**Zirconium-doped crystals that contain aluminium, with calculated substitution energy, change in volume per atom and distance to the site's neighbours**

For 7 zirconium-doped crystals that contain aluminium, the substitution energy, change in volume per atom and distance to the site's neighbours were calculated with PET-OMAD-S in UPET 0.3.1 and collected in the table below.

| crystal | crystal structure | defect | substitution energy (eV) | change in volume (%) | mean distance to neighbours (Å) |
|---|---|---|---|---|---|
| HfAl3 | I4/mmm | Zr-doped, cell of 32 atoms | -0.38 | 0.20 | 2.8844 |
| TiAl6Mo | P4/mmm | Zr-doped, −1.2% biaxial strain in the (001) plane, cell of 32 atoms | -0.06 | 0.78 | 2.8098 |
| Ti6Al16Ir7 | Fm-3m | Zr-doped, cell of 29 atoms | -0.45 | 0.85 | 3.0464 |
| Ti3Mn8Al | P3m1 | Zr-doped, cell of 36 atoms | 0.38 | 1.17 | 2.8118 |
| TiAlCu2 | Heusler | Zr-doped, cell of 32 atoms | -0.11 | 1.46 | 2.6690 |
| Ti2Al9W | P4/mmm | Zr-doped, cell of 24 atoms | -0.34 | 1.68 | 2.8451 |
| Al3InO6 | R3 | Zr-doped, cell of 40 atoms | 0.47 | 3.26 | 2.0706 |

The substitution energy ranged from -0.45 eV for Zr-doped Ti6Al16Ir7 to 0.47 eV for Zr-doped Al3InO6. Crystals with a higher substitution energy tended to have a smaller distance to the site's neighbours. An exception was Zr-doped Ti3Mn8Al: its substitution energy of 0.38 eV was higher than the -0.11 eV of Zr-doped TiAlCu2, yet its distance to the site's neighbours, 2.8118 Å, was larger than that of Zr-doped TiAlCu2, 2.6690 Å.